## Calculated mean nearest-neighbour distance, Young's modulus and density of crystals of space group P-6m2

Listed below are the mean nearest-neighbour distance, Young's modulus and density of 7 crystals of space group P-6m2, as calculated using SevenNet-0+D3(BJ) and the SevenNet code.

```
crystal     mean nearest-neighbour distance (Å)  Young's modulus (GPa)  density (g/cm³)
GaInTe2                                   2.689                   23.1              5.6
AlGaIn2Se6                                2.567                   20.4              5.4
GaInSe2                                   2.559                   37.1              5.2
GaInS2                                    2.444                   44.6              4.4
AlGaIn2S6                                 2.431                   50.9              4.1
GaTlBi2O6                                 2.135                   83.6              8.7
AlGaBi2O6                                 2.004                  117.5              7.7
```

The data indicate an inverse tendency: where the mean nearest-neighbour distance is larger, the Young's modulus is mostly lower. One departure from the trend involves GaInTe2 and AlGaIn2Se6: GaInTe2 has the larger mean nearest-neighbour distance of the two (2.689 Å versus 2.567 Å) but the higher Young's modulus (23.1 GPa versus 20.4 GPa). The present calculations give no indication of whether every crystal considered can be synthesised. Some exist only as hypothetical structures.